**Point defects in crystals that contain oxygen: change in volume per atom and distance to the site's neighbours**

The table below gives the change in volume per atom and distance to the site's neighbours of 18 point defects in crystals that contain oxygen, as calculated with SevenNet-0 in SevenNet 0.13.0.

```
crystal,crystal structure,defect,change in volume (%),mean distance to neighbours (Å)
Hf6O,P-31c,12.5% C,0.134,2.287
BiFeO3,R3c,"Sn-doped, cell of 30 atoms",-1.101,2.138
Si2N2O,Cmc2_1,"Bi-doped, cell of 30 atoms",4.753,2.145
SrTiO3,cubic perovskite,25% La,0.347,2.754
TiNbPb2O6,P4/mmm,"N-doped, cell of 30 atoms",2.701,2.051
KNbO3,R3m,"Ta-doped, cell of 35 atoms",-0.590,1.923
LiPb2BiO6,R3,"Ta-doped, cell of 30 atoms",0.585,2.022
Ti3GeO8,C222,4.17% N,0.404,1.909
YAgO2,P6_3/mmc,"Mg-doped, +1.2% biaxial strain in the (0001) plane, cell of 32 atoms",-0.420,1.890
TiO2,P4_2/mnm,"Cl-doped, cell of 24 atoms",5.406,2.404
Mg2SiO4,P-3m1,3.12% N,0.482,1.721
InCu3O2,R-3m,"Cl-doped, cell of 24 atoms",6.558,2.489
SrSnO3,Imma,"Cl-doped, cell of 40 atoms",3.968,2.485
MgO,rock salt,3.7% Ga,1.166,2.154
ZrSiGeSnO8,Pm,12.5% N,2.682,2.020
Mg2Zn3O5,R3m,"N-doped, cell of 30 atoms",0.350,2.010
Li3ClO,Pm-3m,"F-doped, cell of 40 atoms",3.986,2.093
MnHO2,P2_1/c,"Cl-doped, cell of 32 atoms",7.137,1.867
```

The values of distance to the site's neighbours lie between 1.721 Å, found for Mg2SiO4 with 3.12% N, and 2.754 Å, found for SrTiO3 with 25% La. Within this set of crystals, the change in volume per atom shows no evident dependence on the distance to the site's neighbours.